How crystals that contain aluminium compare in elastic constant C11 and maximum zone-centre phonon frequency without LO shift

Here are 20 crystals that contain aluminium, each with its elastic constant C11 and maximum zone-centre phonon frequency without LO shift. The numbers come from calculations with PET-OMat-S, run in UPET.

| crystal | C11 (GPa) | max. phonon at Γ, no LO shift (cm⁻¹) |
|---|---|---|
| TiAlCN (P4/mmm) | 476.45 | 595.44 |
| AlIrMo2 (P4/mmm) | 441.37 | 339.51 |
| Hf8Al2C3N3 (P3m1) | 345.33 | 604.98 |
| Al4Co2AgRu (I4/mmm) | 264.48 | 351.18 |
| Al2GaSbN4 (P3m1) | 263.13 | 715.61 |
| AlGaNiRu (P4mm) | 246.84 | 332.72 |
| Al3NiCuIr (P4mm) | 239.46 | 375.54 |
| Nb3AlCu2 (P4/mmm) | 226.37 | 310.75 |
| Al6CoNiCu2 (P3m1) | 216.75 | 363.72 |
| AlAgRhRu (F-43m) | 202.84 | 255.11 |
| Al7Pd3 (Im-3m) | 183.17 | 352.35 |
| AlCuIr (half-Heusler) | 161.45 | 270.27 |
| Al3NiCu2 (P4/mmm) | 148.28 | 347.13 |
| MnAl2RePb2 (P-4m2) | 142.22 | 301.58 |
| Al5GaAs3P3 (P3m1) | 137.08 | 448.52 |
| AlNi4CuSe8 (F-43m) | 107.92 | 316.32 |
| AlGa5Sb6 (R3) | 83.90 | 291.30 |
| Zn5AlAgSn (R3m) | 75.39 | 209.39 |
| La3AlB (Pm-3m) | 65.90 | 179.58 |
| Zr3Ta2Al (R32) | 43.70 | 282.83 |

The elastic constant C11 and the maximum zone-centre phonon frequency without LO shift mostly move together. A higher elastic constant C11 usually comes with a higher maximum zone-centre phonon frequency without LO shift. AlGaNiRu and Al5GaAs3P3 go against this tendency. AlGaNiRu has the higher elastic constant C11, 246.84 GPa against 137.08 GPa. Yet its maximum zone-centre phonon frequency without LO shift is lower, 332.72 cm⁻¹ against 448.52 cm⁻¹. One more pair runs against the pattern, AlAgRhRu and AlNi4CuSe8. Of the two, AlAgRhRu has the higher elastic constant C11, 202.84 GPa against 107.92 GPa. Its maximum zone-centre phonon frequency without LO shift is still lower, at 255.11 cm⁻¹ compared with 316.32 cm⁻¹ for AlNi4CuSe8. Among the crystals, 3 contain nitrogen. Their mean maximum zone-centre phonon frequency without LO shift is 638.68 cm⁻¹, compared with 313.40 cm⁻¹ for the others. At the top of the maximum zone-centre phonon frequency without LO shift scale sits Al2GaSbN4, with 715.61 cm⁻¹. At the bottom sits La3AlB, with 179.58 cm⁻¹. The elastic constant C11 of Al4Co2AgRu is 264.48 GPa, and that of Al2GaSbN4 is 263.13 GPa. These are nearly the same. The maximum zone-centre phonon frequency without LO shift, 351.18 cm⁻¹ against 715.61 cm⁻¹, is clearly not.